This table collects calculated ionisation energy and band gap for 8 films that contain oxygen. The method throughout is HSE06@PBE, and the program is GPAW. All structures were first relaxed with PBE. Only then were the listed properties calculated, with a different method.

```
crystal,crystal structure,film,ionisation energy (eV),band gap (eV)
SnPbO2(11-20),R3m,7.6 Å,5.2,2.039
Zn3S2O(10-10),–,"10 Å, O at the surface",6.5,2.749
NbNO(110),I4_1md,8.4 Å,7.0,3.117
Ga2O3(11-20),R-3,7.6 Å,9.1,3.584
HgAs2O6(11-20),P-31m,5.0 Å,8.7,4.274
ZrSiO4(100),I-4m2,7.5 Å,7.1,4.849
HfO2(001),P2_1/c,7.9 Å,8.4,6.115
SiO2(100),–,"8 Å, O at the surface",10.0,6.512
```

The band gap and the ionisation energy tend to go together here. Where the band gap is larger, the ionisation energy is mostly higher as well. Compare ZrSiO4(100) with Ga2O3(11-20): the band gap of ZrSiO4(100) is larger (4.849 eV against 3.584 eV), while its ionisation energy is lower (7.1 eV against 9.1 eV). This runs against the tendency. Among these crystals the band gap is largest for SiO2(100) and smallest for SnPbO2(11-20), with values of 6.512 eV and 2.039 eV.